The table below lists bulk modulus and formation energy for 12 crystals of space group Pm, calculated with MACE-MPA-0 in MACE.

| crystal | bulk modulus (GPa) | formation energy (eV/atom) |
|---|---|---|
| Ta2Nb4C3N3 | 327.8 | -0.6329 |
| Pt7IrSi8 | 199.1 | -0.6999 |
| NiPtRu2Si4 | 188.2 | -0.6342 |
| Ni3Pd2PtSi3 | 166.0 | -0.5673 |
| TiPtRu2Si4 | 160.3 | -0.6144 |
| Ni3RuSiGe3 | 141.1 | -0.3549 |
| Cd3Ni2Pt2Sn3 | 85.3 | -0.2483 |
| Al2In2SbAs2P | 60.9 | -0.2898 |
| In6As4PN | 60.6 | -0.1256 |
| SiGeSn2 | 51.9 | 0.1044 |
| ZnCd2HgTe4 | 36.6 | -0.4090 |
| AlGa5Sb3N3 | 23.1 | -0.1184 |

The bulk modulus of Ta2Nb4C3N3 is the highest in the set (327.8 GPa), and that of AlGa5Sb3N3 is the lowest (23.1 GPa). In most cases, the crystal with the higher bulk modulus has the lower formation energy. Compare Cd3Ni2Pt2Sn3 with ZnCd2HgTe4: bulk modulus 85.3 GPa against 36.6 GPa, so Cd3Ni2Pt2Sn3 has the higher bulk modulus. Its formation energy, -0.2483 eV/atom, is still higher than the -0.4090 eV/atom of ZnCd2HgTe4.